The table lists the density and volume per atom of 13 crystals that contain palladium, calculated with EAM in LAMMPS 22 Jul 2025. The column for mean atomic mass is derived from the formula alone.

```
crystal,mean atomic mass (u),density (g/cm³),volume per atom (Å³)
Ni6PdPt (Pmm2),81.71,11.58,11.7
FeCo2Pd5 (Pm),88.23,10.78,13.6
AuPdPt2 (Pmm2),173.39,18.62,15.5
AlFeCo3Pd3 (P-4m2),72.36,9.00,13.3
Ta2Ni5Pd5 (Pmmm),98.96,11.93,13.8
Fe2CoPd (I4/mmm),69.26,9.21,12.5
FeCo2Pd (P2/m),70.03,9.42,12.4
Co2Ni2PdPt3 (P4mm),115.86,15.01,12.8
AuPd (P4/nmm),151.69,15.89,15.9
Pd2Pt (P-3m1),135.97,15.38,14.7
Fe2Co6Ni6PdPt (I-42m),69.93,10.12,11.5
NiPd (CsCl type),82.56,10.28,13.3
Co5Pd2 (R-3m),72.50,9.69,12.4
```

AuPd has the largest volume per atom in the table (15.9 Å³), and Fe2Co6Ni6PdPt has the smallest (11.5 Å³). Where the volume per atom is larger, the mean atomic mass is mostly higher as well. Compare Fe2CoPd and Ni6PdPt: the volume per atom is 12.5 Å³ against 11.7 Å³, the mean atomic mass 69.26 u against 81.71 u, so Fe2CoPd combines a larger volume per atom with a mean atomic mass that is lower.